SIESTA was used with revPBE+D3 to calculate the shear modulus and band gap of 9 crystals that contain magnesium. The table gives the results. Measured band gaps are usually larger than those from revPBE+D3.

```
crystal     structure  shear modulus (GPa)  band gap (eV)
MgHg2Te2Se       P3m1                    9          0.000
MgCd2Te2Se       P3m1                   10          0.732
MgZn2Te2Se       P3m1                   15          0.826
MgSiAs2         I-42d                   26          1.294
MgI2             R-3m                   14          3.408
MgSiN2          I-42d                  100          3.571
MgBr2            R-3m                   16          4.609
MgCl2            R-3m                   15          5.605
MgF2             Pbcn                   43          7.048
```

Crystals with a higher shear modulus mostly have a larger band gap as well. MgSiAs2 is an exception. Its shear modulus is higher than that of MgCl2, 26 GPa against 15 GPa. Yet its band gap is smaller, 1.294 eV against 5.605 eV.